Formation energy, density and volume per atom for crystals that contain cobalt

The formation energy, density and volume per atom of 10 crystals that contain cobalt in this table come from MACE-MPA-0 calculations in MACE 0.3.16. The mean atomic mass follows directly from the composition and was not calculated.

| crystal | structure | formation energy (eV/atom) | density (g/cm³) | mean atomic mass (u) | volume per atom (Å³) |
|---|---|---|---|---|---|
| TiCoSi | P-62m | -0.796 | 5.8 | 44.96 | 12.94 |
| BeCo2Ge | Heusler | -0.313 | 8.1 | 49.88 | 10.28 |
| Co3InN | Pm-3m | -0.032 | 9.0 | 61.13 | 11.30 |
| Co2Pt3Si10 | I4/mmm | -0.422 | 7.3 | 65.60 | 14.96 |
| Co3Mo | P6_3/mmc | -0.045 | 9.8 | 68.19 | 11.57 |
| GdCo5 | P6/mmm | -0.092 | 9.0 | 75.32 | 13.91 |
| CoIrAsP | Pmm2 | -0.239 | 10.1 | 89.26 | 14.63 |
| Al2In2CoAu | R-3m | -0.213 | 7.5 | 89.92 | 19.79 |
| CoNiPtRu | Pmmm | 0.082 | 13.2 | 103.44 | 12.99 |
| CoIr | R-3m | 0.050 | 16.1 | 125.58 | 12.99 |

Of all crystals here, CoNiPtRu has the highest formation energy and TiCoSi the lowest. Where the formation energy is higher, the density is usually higher too. Co3InN does not fit this trend. Its formation energy is higher than that of CoIrAsP (-0.032 eV/atom against -0.239 eV/atom), yet its density is lower (9.0 g/cm³ against 10.1 g/cm³).